## Computed gap between filled and empty levels and defect formation energy for point defects in crystals that contain cadmium

For 10 point defects in crystals that contain cadmium, the following table gives the gap between filled and empty levels and defect formation energy as calculated with r2SCAN in the unnamed plane-wave code.

```
crystal,crystal structure,defect,gap between filled and empty levels (eV),defect formation energy (eV)
MgCdSeS,Pmm2,"S-on-Se antisite, cell of 32 atoms",2.18,-0.27
ZnCd3Te2S2,Cmm2,"Cd-on-Te antisite, cell of 32 atoms",1.22,2.19
Cd3Hg2S5,R3m,"S-on-Hg antisite (site 1 of 2), cell of 30 atoms",0.75,2.31
Cd4HgTe4Se,Imm2,"Hg-on-Cd antisite (next to 4 Te), cell of 30 atoms",0.52,0.76
Zn3CdHg3Te7,R3m,"Hg-on-Zn antisite (site 1 of 3), cell of 42 atoms",0.29,0.63
MgZnCdO3,P3m1,"O vacancy (next to 3 Mg and 1 Zn), cell of 35 atoms",0.14,5.59
Cd6TeSe2S3,Cm,"Cd vacancy (site 6 of 6), cell of 35 atoms",0.00,3.91
CdHg2Te2Se,P3m1,"Cd vacancy, cell of 23 atoms",0.00,2.64
Cd4Hg2Se5S,Cm,"Cd vacancy (site 3 of 4), cell of 35 atoms",0.00,3.65
CdGeAs2,I-42d,"Cd vacancy, cell of 31 atoms",0.00,2.38
```

The defect formation energy and the gap between filled and empty levels mostly pull in opposite directions here: a higher defect formation energy usually comes with a smaller gap between filled and empty levels. The O vacancy in MgZnCdO3 goes against this: its defect formation energy is higher than that of the Cd vacancy in CdHg2Te2Se (5.59 eV against 2.64 eV), yet its gap between filled and empty levels is larger (0.14 eV against 0.00 eV). If we split the table, the 5 crystals that contain sulfur come to a mean gap between filled and empty levels of 0.83 eV, against 0.19 eV for all others.